**Computed outward shift of the neighbours and gap between filled and empty levels for a set of point defects in crystals that contain bismuth**

The following table reports the outward shift of the neighbours and gap between filled and empty levels of 16 point defects in crystals that contain bismuth. All values were computed at the r2SCAN+D3(BJ) level with the unnamed plane-wave code.

| crystal | crystal structure | defect | mean outward shift of neighbours (Å) | gap between filled and empty levels (eV) |
|---|---|---|---|---|
| Bi2SeO5 | Aem2 | O vacancy (site 5 of 6), cell of 31 atoms | -0.19 | 2.046 |
| GaBiO3 | R3c | O vacancy, cell of 29 atoms | -0.06 | 1.991 |
| Bi2TeSe2 | R-3m | Se vacancy, cell of 34 atoms | -0.11 | 0.540 |
| BiSb3Te6 | Cm | Te vacancy (site 5 of 6), cell of 29 atoms | -0.20 | 0.494 |
| BiSb3Te5Se | R3m | Se-on-Te antisite (site 4 of 5), cell of 30 atoms | -0.07 | 0.493 |
| BiSb5Te6Se3 | Cm | Te vacancy (site 5 of 6), cell of 44 atoms | -0.16 | 0.351 |
| KBi2SbO6 | R3 | K vacancy, cell of 39 atoms | -0.03 | 0.291 |
| BiCl | C2/m | Bi vacancy (5-fold site), cell of 23 atoms | 0.00 | 0.000 |
| Bi3SbTe5Se | R3m | Bi vacancy (site 1 of 3), cell of 29 atoms | 0.00 | 0.000 |
| Bi4Te3Se3 | R3m | Te-on-Bi antisite (site 3 of 4), cell of 30 atoms | -0.01 | 0.000 |
| Bi3SbTe6 | Pm | Bi vacancy (site 3 of 3), cell of 29 atoms | 0.00 | 0.000 |
| Bi2Sb4Te9 | Cm | Bi vacancy (site 2 of 2), cell of 29 atoms | 0.04 | 0.000 |
| BiSb5Te9 | Cm | Sb vacancy (site 5 of 5), cell of 29 atoms | 0.01 | 0.000 |
| Bi3Sb3Te5Se4 | Cm | Bi-on-Te antisite (next to 1 Bi and 2 Sb), cell of 30 atoms | -0.15 | 0.000 |
| Bi2Sb2Te3Se3 | R3m | Sb vacancy (site 2 of 2), cell of 29 atoms | 0.02 | 0.000 |
| BaAgBi | P6_3/mmc | Ba vacancy, cell of 23 atoms | -0.04 | 0.000 |

The outward shift of the neighbours tends to be smaller where the gap between filled and empty levels is larger, although the trend is not strict. Not all crystals follow this pattern. The gap between filled and empty levels is larger for the K vacancy in KBi2SbO6 (0.291 eV) than for the Bi-on-Te antisite in Bi3Sb3Te5Se4 (0.000 eV), whereas the outward shift of the neighbours of the K vacancy in KBi2SbO6 (-0.03 Å) is larger than that of the Bi-on-Te antisite in Bi3Sb3Te5Se4 (-0.15 Å). The trend is also broken by the O vacancy in GaBiO3 relative to the Te vacancy in BiSb5Te6Se3: despite a larger gap between filled and empty levels (1.991 eV versus 0.351 eV), the O vacancy in GaBiO3 shows an outward shift of the neighbours of -0.06 Å, which is larger than the -0.16 Å of the Te vacancy in BiSb5Te6Se3. The outward shift of the neighbours is largest for the Bi vacancy in Bi2Sb4Te9 (0.04 Å) and smallest for the Te vacancy in BiSb3Te6 (-0.20 Å).